This table gives computed elastic constant C11 and Young's modulus for 15 crystals that contain calcium. The calculations used PBE as implemented in VASP.

| crystal | C11 (GPa) | Young's modulus (GPa) |
|---|---|---|
| NaCaLaI6 (P312) | 24.40 | 18.64 |
| CaLi (CsCl type) | 23.91 | 22.39 |
| K2Ca2BiAs (P4mm) | 38.91 | 24.66 |
| NaCaLaCl6 (P312) | 37.13 | 27.91 |
| SrCa3S (Pm-3m) | 42.35 | 37.75 |
| CaMg2Bi2 (P-3m1) | 67.90 | 55.47 |
| Ca2HN (P-3m1) | 126.50 | 60.08 |
| Ca3SiS (Pm-3m) | 109.34 | 68.23 |
| CaMgGe (half-Heusler) | 92.90 | 69.70 |
| CaHfS3 (R32) | 100.87 | 72.90 |
| CaSn3S4 (Pm-3m) | 130.76 | 78.38 |
| Ca3ZnO4 (P-6m2) | 110.04 | 80.90 |
| CaCd2P2 (P-3m1) | 115.05 | 86.59 |
| Ca3AsN (Pm-3m) | 138.15 | 121.03 |
| CaV2O6 (Fm-3m) | 367.52 | 266.69 |

Among these crystals, the Young's modulus is highest for CaV2O6 (266.69 GPa). It is lowest for NaCaLaI6 (18.64 GPa). A higher elastic constant C11 usually goes with a higher Young's modulus in this set.

Compare Ca2HN with CaHfS3. The elastic constant C11 is higher for Ca2HN (126.50 GPa against 100.87 GPa). The Young's modulus is lower for Ca2HN (60.08 GPa against 72.90 GPa). CaSn3S4 and CaCd2P2 form one more exception. The higher elastic constant C11 belongs to CaSn3S4 (130.76 GPa, compared with 115.05 GPa for CaCd2P2). The Young's modulus of CaSn3S4, at 78.38 GPa, is lower than the 86.59 GPa found for CaCd2P2.